Calculations with r2SCAN in VASP were carried out for 8 crystals that contain zinc, and the resulting mean nearest-neighbour distance, Fermi velocity and band gap are tabulated below.

```
crystal    structure  mean nearest-neighbour distance (Å)  mean Fermi velocity (×10⁵ m/s)  band gap (eV)
ZnCu           Fd-3m                                2.534                           13.54            0.0
Zn2SeS          R-3m                                2.578                            3.19            0.0
ZnNiPd2       P4/mmm                                2.592                            3.17            0.0
Zn3Ni     Cu3Au type                                2.612                            9.56            0.0
Zn3Au     Cu3Au type                                2.759                           13.99            0.0
LuTaZnPt        P4mm                                2.812                            4.02            0.0
ZnPbTeS       P4/mmm                                2.869                            5.67            0.0
MgZnTe2         R-3m                                2.905                            4.12            0.0
```

Of the crystals listed, MgZnTe2 has the largest mean nearest-neighbour distance (2.905 Å), while ZnCu has the smallest mean nearest-neighbour distance (2.534 Å). When the Fermi velocity is compared with the mean nearest-neighbour distance, no consistent pattern is found for these crystals.